Below you will find 11 crystals that contain aluminium. Their maximum atomic spin moment and Fermi velocity were calculated with PBE, and VASP was the program used. Only the mean atomic mass is not calculated here. It is simply derived from the formula of each crystal.

```
crystal   structure  max. spin moment of an atom (μB)  mean Fermi velocity (×10⁵ m/s)  mean atomic mass (u)
AlCu2W      Heusler                              0.00                            2.50                    84
AlNi2Ag        P3m1                              0.35                            2.51                    63
TiAlNiAg       P4mm                              0.53                            3.79                    60
AlFe2Mo     Heusler                              0.48                            1.79                    59
AlCo2Cu        P3m1                              1.72                            2.69                    52
AlCo3         P-6m2                              1.65                            2.94                    51
AlCo2Ni      I4/mmm                              1.28                            2.23                    51
AlFe2Co      P4/mmm                              2.42                            2.33                    49
MnAl2Fe      P4/mmm                              2.17                            2.42                    41
TiAl2Co     Heusler                              0.67                            1.98                    40
Al3Co         P-3m1                              0.54                            4.24                    35
```

Looking down the column, Al3Co has the highest Fermi velocity in the table (4.24 ×10⁵ m/s), while AlFe2Mo has the lowest (1.79 ×10⁵ m/s). In this set of crystals, the Fermi velocity does not tell us much about the maximum atomic spin moment. The two show no clear connection. Splitting the table into two groups helps. Those that contain iron, 3 crystals in all, average 2.18 ×10⁵ m/s in Fermi velocity, compared with 2.86 ×10⁵ m/s for the rest.